In the table that follows, 9 crystals that contain indium are listed together with their effective electron mass and band gap, as calculated with PBE in GPAW. All calculations were performed on structures that had been relaxed with LDA beforehand. It should be borne in mind that the mean atomic mass is determined by the chemical formula alone and was not calculated.

```
crystal         structure  mean atomic mass (u)  electron mass (mₑ)  band gap (eV)
Al3InO6                R3                  29.2               0.378           3.94
AlInO3                R3c                  38.0               0.304           2.67
Ga3InO6                R3                  42.0               0.218           2.45
ScAlInN3             P3m1                  38.1               0.550           1.72
ScAl6Ga3In2P12         P1                  42.4               0.322           1.59
Al2GaInSe6             Cm                  71.2               0.230           1.44
GaIn5P6                Pm                  69.1               0.075           0.82
In4AsP3              Amm2                  78.4               0.045           0.55
GaInN2               P3m1                  53.1               0.071           0.47
```

As a rule, though not without exceptions, the crystals with the larger effective electron masses are those with the lower mean atomic masses. An exception is provided by Al2GaInSe6 and GaInN2. The effective electron mass is larger for Al2GaInSe6, at 0.230 mₑ compared with 0.071 mₑ, yet the mean atomic mass of Al2GaInSe6 is higher, at 71.2 u compared with 53.1 u. Of the crystals listed, 5 contain aluminium. Their mean effective electron mass is 0.357 mₑ, against 0.102 mₑ for the others.